We calculated the density and volume per atom of 11 crystals of two elements. The method was r2SCAN, and the program was the unnamed code. The results are in the table. No calculation was needed for the mean atomic mass. The formula fixed it.

| crystal | mean atomic mass (u) | density (g/cm³) | volume per atom (Å³) |
|---|---|---|---|
| HgTe (Imm2) | 164.09 | 7.68 | 35.5 |
| Bi2Te (I4_1/amd) | 181.85 | 8.53 | 35.4 |
| Hg3S (P6/mmm) | 158.46 | 7.60 | 34.6 |
| LaIn3 (Cu3Au type) | 120.84 | 7.38 | 27.2 |
| Sb2P (cubic Laves) | 91.50 | 5.85 | 26.0 |
| NiGe (zinc blende) | 65.66 | 5.97 | 18.3 |
| NaH (P6_3/mmc) | 12.00 | 1.22 | 16.3 |
| ZnIr2 (cubic Laves) | 149.94 | 15.71 | 15.9 |
| FeAs (CsCl type) | 65.38 | 7.71 | 14.1 |
| Ti2O (P6_3/mmc) | 37.24 | 5.07 | 12.2 |
| Cu2O (antifluorite) | 47.70 | 7.20 | 11.0 |

The volume per atom ranged from 11.0 Å³ for Cu2O to 35.5 Å³ for HgTe. Mean atomic mass and volume per atom tended to rise together. A higher mean atomic mass usually came with a larger volume per atom. ZnIr2 went against this. Its mean atomic mass was higher than that of Sb2P (149.94 u against 91.50 u). Yet its volume per atom was smaller: 15.9 Å³ against 26.0 Å³. Likewise, FeAs did not follow the pattern when set against NaH. Its mean atomic mass was higher: 65.38 u compared with 12.00 u. Its volume per atom was nevertheless smaller: 14.1 Å³ compared with 16.3 Å³.